For 18 films with (110) faces that contain germanium the table gives mean nearest-neighbour distance and surface energy. The numbers were calculated with PET-OMat-S, run in UPET 0.3.1.

| crystal | crystal structure | film | mean nearest-neighbour distance (Å) | surface energy (J/m²) |
|---|---|---|---|---|
| TiSiGe(110) | F222 | 8.4 Å | 2.5508 | 1.805 |
| TiMnRhGe(110) | F-43m | 10.5 Å | 2.5525 | 1.804 |
| ZrTiSi2Ge2(110) | F222 | 8.8 Å | 2.5778 | 1.675 |
| FeCo2Ge(110) | Heusler | 4.0 Å | 2.4015 | 1.641 |
| Ru2SiGe(110) | P4/mmm | 6.3 Å | 2.5081 | 1.364 |
| Si3GeC2(110) | C222_1 | 9.1 Å | 2.0185 | 1.309 |
| Ge2N2O(110) | Cmc2_1 | 4.9 Å | 1.7710 | 1.262 |
| TiWSi2Ge2(110) | F222 | 4.1 Å | 2.4762 | 1.226 |
| ScTaGe4(110) | F222 | 6.7 Å | 2.6001 | 1.184 |
| ZnRhIrGe(110) | F-43m | 6.5 Å | 2.5780 | 1.065 |
| CoNiSiGe(110) | P4mm | 4.4 Å | 2.3282 | 0.942 |
| NiSiGe(110) | half-Heusler | 7.8 Å | 2.3725 | 0.935 |
| GeO2(110) | rutile | 15.7 Å | 1.8766 | 0.840 |
| ZnGeP2(110) | I-42d | 5.8 Å | 2.3191 | 0.763 |
| NiRuGe2(110) | P4/mmm | 8.6 Å | 2.5262 | 0.676 |
| Li2AgGe(110) | Heusler | 6.6 Å | 2.6285 | 0.665 |
| CdGeAs2(110) | I-42d | 12.6 Å | 2.5096 | 0.442 |
| BaGe2(110) | I4_1/amd | 5.0 Å | 2.7926 | 0.415 |

Sorting by surface energy does not put the mean nearest-neighbour distance in any recognisable order.